**Calculated density and volume per atom of crystals of three elements**

The data cover 12 crystals of three elements. Their density and volume per atom were computed in VASP 6.6.1 at the RPBE+D4 level. The mean atomic mass is not a result of the calculations. It follows from the formula.

```
crystal           structure  mean atomic mass (u)  density (g/cm³)  volume per atom (Å³)
CsSnI3     cubic perovskite                 126.5            4.343                 48.35
Ge2Sb2Te5             P-3m1                 114.1            6.704                 28.26
CsPbCl3    cubic perovskite                  89.3            3.928                 37.75
Sr3SnO                Pm-3m                  79.5            4.753                 27.78
ZnHgO2               P4/mmm                  74.5            9.457                 13.08
SrAuSi3                I4mm                  73.8            6.478                 18.91
ZrBrN                  Pmmn                  61.7            4.753                 21.56
BaZrO3     cubic perovskite                  55.3            6.078                 15.11
KTaO3      cubic perovskite                  53.6            6.811                 13.07
BaTiO3                 P4mm                  46.6            5.797                 13.36
KFeF3      cubic perovskite                  30.4            3.412                 14.79
LiAlH4               P4/mmm                   6.3            1.031                 10.19
```

The largest volume per atom in the table belongs to CsSnI3, at 48.35 Å³. The smallest belongs to LiAlH4, at 10.19 Å³. A larger volume per atom tends to go with a higher mean atomic mass. The rule does not hold for every pair. Against the trend, the mean atomic mass of BaZrO3 is lower than that of ZnHgO2, at 55.3 u against 74.5 u. This holds although the volume per atom of BaZrO3 is larger, at 15.11 Å³ against 13.08 Å³.